### Calculated longitudinal speed of sound, shear modulus and lattice parameter a for crystals of space group P-43m that contain tellurium

The following table covers 9 crystals of space group P-43m that contain tellurium and gives their longitudinal speed of sound, shear modulus and lattice parameter a as calculated with r2SCAN in VASP.

```
crystal   longitudinal speed of sound (km/s)  shear modulus (GPa)  a (Å)
MgBe3Te4                                4.46                 28.7  5.876
Mg4TeSe3                                4.49                 16.8  6.068
Mg4Te3Se                                4.05                 14.7  6.328
Mg3CdTe4                                3.66                 13.8  6.485
Mg3HgTe4                                3.44                 13.7  6.489
MgHg3Te4                                2.93                 13.7  6.547
CdHg3Te4                                2.84                 13.4  6.574
Cd3PbTe4                                2.69                  3.9  6.746
Hg3PbTe4                                2.36                  3.2  6.766
```

At 6.766 Å, the lattice parameter a of Hg3PbTe4 is the largest in the set. MgBe3Te4 has the smallest, 5.876 Å. The lattice parameter a and the shear modulus mostly move in opposite directions across the table. The 6 crystals that contain magnesium have a mean lattice parameter a of 6.299 Å, the others 6.695 Å.